**Point defects in crystals that contain ruthenium: density of states near the Fermi level, change in volume per atom, distance to the site's neighbours and maximum atomic spin moment**

The table below lists the density of states near the Fermi level, change in volume per atom, distance to the site's neighbours and maximum atomic spin moment of 10 point defects in crystals that contain ruthenium, all calculated at the PBEsol level with the unnamed code.

```
crystal       crystal structure                                                             defect  DOS within 0.4 eV of the Fermi level (states/eV per atom)  change in volume (%)  mean distance to neighbours (Å)  max. spin moment of an atom (μB)
Ru                          hcp                                         Gd-doped, cell of 36 atoms                                                       0.85                  2.01                             2.76                              6.88
Ti4NiRu5                 P4/mmm                                                             20% Fe                                                       0.64                 -1.65                             2.70                              2.18
ThRu2                  I4_1/amd  Fe-doped, +1% biaxial strain in the (001) plane, cell of 24 atoms                                                       1.12                 -0.57                             2.59                              2.17
TiRu                  CsCl type                                                           6.25% Mn                                                       0.36                 -0.33                             2.66                              3.42
Al4Co3Ni2Ru3               P2/m                                                           11.1% Pd                                                       0.96                  1.18                             2.52                              0.82
VRu                   CsCl type                                                           12.5% Mn                                                       1.31                  0.02                             2.58                              3.41
Sr2RuSnO6                  I4/m                                          V-doped, cell of 40 atoms                                                       0.36                 -0.81                             1.91                              0.98
Co5Ir5Ru2                  P3m1                                                           16.7% Pt                                                       1.17                  0.65                             2.61                              1.68
CeRu2Si2                 I4/mmm                                                             10% Ni                                                       1.42                 -0.96                             2.42                              0.00
BaRu2O6                   P-31m                                         Fe-doped, cell of 27 atoms                                                       0.44                 -1.45                             1.85                              1.71
```

In most cases, the crystal with the larger distance to the site's neighbours of a given pair is also the one with the larger maximum atomic spin moment. Compare Al4Co3Ni2Ru3 with 11.1% Pd with Fe-doped BaRu2O6: the distance to the site's neighbours is larger for Al4Co3Ni2Ru3 with 11.1% Pd (2.52 Å, against 1.85 Å), whereas the maximum atomic spin moment is smaller (0.82 μB, against 1.71 μB). At 6.88 μB, the maximum atomic spin moment of Gd-doped Ru is the largest in the table, whereas that of CeRu2Si2 with 10% Ni, at 0.00 μB, is the smallest.